Computed ionisation energy, surface energy, mean nearest-neighbour distance and electron affinity of films with (11-20) faces that contain carbon

Collected below are the ionisation energy, surface energy, mean nearest-neighbour distance and electron affinity of 8 films with (11-20) faces that contain carbon, obtained from PBE calculations carried out with GPAW.

\begin{tabular}{lrrrrrr}
\hline
crystal & crystal structure & film & ionisation energy (eV) & surface energy (J/m²) & mean nearest-neighbour distance (Å) & electron affinity (eV) \\
\hline
GePb3C2(11-20) & P3m1 & 8.0 Å & 4.2 & 0.5 & 2.3195 & 4.13 \\
Li3LaSeC(11-20) & P3m1 & 6.1 Å & 3.1 & 0.7 & 2.2406 & 2.19 \\
Cs2PdC2(11-20) & P-3m1 & 5.8 Å & 1.5 & 0.1 & 2.1618 & 0.71 \\
Ge3C(11-20) & R3m & 7.3 Å & 4.2 & 0.6 & 2.1067 & 4.21 \\
ZnGeSeC(11-20) & R3m & 3.5 Å & 5.2 & 0.4 & 2.0227 & 3.59 \\
Si3C(11-20) & P3m1 & 6.8 Å & 4.7 & 0.6 & 1.9835 & 4.50 \\
SiSnC2(11-20) & R3m & 8.4 Å & 4.8 & 1.9 & 1.9266 & 4.66 \\
WSiC2(11-20) & R3m & 6.2 Å & 4.7 & 1.9 & 1.8877 & 4.59 \\
\hline
\end{tabular}

The mean nearest-neighbour distance ranges from 1.8877 Å for WSiC2(11-20) to 2.3195 Å for GePb3C2(11-20). Where the electron affinity is larger, the mean nearest-neighbour distance is usually smaller. Counter to this trend, the electron affinity of GePb3C2(11-20) (4.13 eV) is larger than that of Cs2PdC2(11-20) (0.71 eV), and yet the mean nearest-neighbour distance of GePb3C2(11-20) (2.3195 Å) is larger than that of Cs2PdC2(11-20) (2.1618 Å).